## Computed gap between filled and empty levels and maximum shift of a host atom for point defects in crystals that contain sulfur

The table lists gap between filled and empty levels and maximum shift of a host atom for 7 point defects in crystals that contain sulfur. We compute all values with PBE+D3(BJ) in VASP.

| crystal | crystal structure | defect | gap between filled and empty levels (eV) | max. shift of a host atom (Å) |
|---|---|---|---|---|
| Ga4Te3S | P3m1 | Ga vacancy (site 1 of 4), −2% biaxial strain in the (0001) plane, cell of 31 atoms | 0.00 | 1.15 |
| Hf2Se3S | P3m1 | Se-on-S antisite, −2% biaxial strain in the (0001) plane, cell of 24 atoms | 0.00 | 0.03 |
| Zr2Hf2SnS10 | P-3m1 | Li interstitial, cell of 46 atoms | 0.00 | 0.24 |
| Sn2SeS3 | Pm | Sn vacancy (next to 5 S and 1 Se), cell of 23 atoms | 0.25 | 0.71 |
| MoS2 | P6_3/mmc | S interstitial, cell of 25 atoms | 0.47 | 0.96 |
| HfSeS | P3m1 | Se-on-S antisite, cell of 27 atoms | 0.50 | 0.02 |
| GaInS2 | P-6m2 | S interstitial, cell of 33 atoms | 0.87 | 0.78 |

The maximum shift of a host atom does not follow the gap between filled and empty levels in any clear way here.